**Comparing crystals that contain zirconium by volume per atom, density and band gap**

Using GFN1-xTB in tblite, we calculated the volume per atom, density and band gap of 9 crystals that contain zirconium, and the results are collected in the table below. The mean atomic mass is given by the formula of each crystal, not by the calculations.

| crystal | mean atomic mass (u) | volume per atom (Å³) | density (g/cm³) | band gap (eV) |
|---|---|---|---|---|
| Zr3HfSe8 (C222) | 90.33 | 26.3 | 5.70 | 0.5 |
| Zr3HfSe4S4 (C2) | 74.69 | 25.0 | 4.96 | 0.7 |
| Zr3HfS8 (C222) | 59.05 | 24.2 | 4.06 | 1.0 |
| Zr4CuAuSe8 (F-43m) | 89.80 | 23.7 | 6.28 | 0.0 |
| ZrS2 (Pa-3) | 51.78 | 20.8 | 4.13 | 0.5 |
| ZrWSe3S (P3m1) | 90.67 | 20.8 | 7.24 | 0.0 |
| ZrW3S8 (P-6m2) | 74.94 | 18.1 | 6.89 | 0.2 |
| ZrTaW2S8 (Pmm2) | 74.69 | 17.8 | 6.96 | 0.0 |
| ZrSi4C5 (I-4) | 26.36 | 12.1 | 3.62 | 1.5 |

A mean band gap of 0.1 eV for the 3 crystals that contain tungsten compares with 0.7 eV for all the others. The band gap and the density pull in opposite directions for most of these crystals, a larger band gap generally coming with a lower density. The trend is not without exceptions. The band gap of Zr3HfSe4S4 is larger than that of ZrS2, 0.7 eV compared with 0.5 eV, but the density of Zr3HfSe4S4 is higher: 4.96 g/cm³ against 4.13 g/cm³.

These results do not reveal whether each crystal can be produced in practice. A few of them exist only on paper.